## Effective electron mass, density and band gap: results for crystals that contain boron

For 11 crystals that contain boron, we calculated effective electron mass, density and band gap with PBE in VASP 6.6.1. The results are in the table.

```
crystal     structure  electron mass (mₑ)  density (g/cm³)  band gap (eV)
KBe2BCl2O3        R32                 0.5              2.0          5.673
LiBF4            Cmcm                 0.7              2.3          8.448
Na2Li2B2O5         P1                 0.6              2.3          4.070
KNa7B4O10          P1                 0.5              2.5          3.651
Al2GaBP4           Cm                 0.6              2.9          0.385
Ba2MgB6O12        R-3                 0.5              3.7          5.203
AlInB2N4        P-4m2                 0.4              5.0          1.708
ZrHgB2O6          R-3                 0.8              5.8          2.291
InBN2              Cm                 0.2              6.1          0.786
AgBO2           I-42d                 0.5              6.6          1.231
AlBBi2O6       P4/mmm                 0.1              9.0          0.727
```

The largest band gap is found for LiBF4 (8.448 eV), the smallest band gap for Al2GaBP4 (0.385 eV). In most cases, the crystal with the larger band gap has the lower density. ZrHgB2O6 and Al2GaBP4 break the trend. With 2.291 eV, the band gap of ZrHgB2O6 is larger than the 0.385 eV of Al2GaBP4. The density of ZrHgB2O6 is higher, though: 5.8 g/cm³ against 2.9 g/cm³. Of the crystals, 3 contain aluminium. Their mean band gap is 0.940 eV, against 3.919 eV for the others.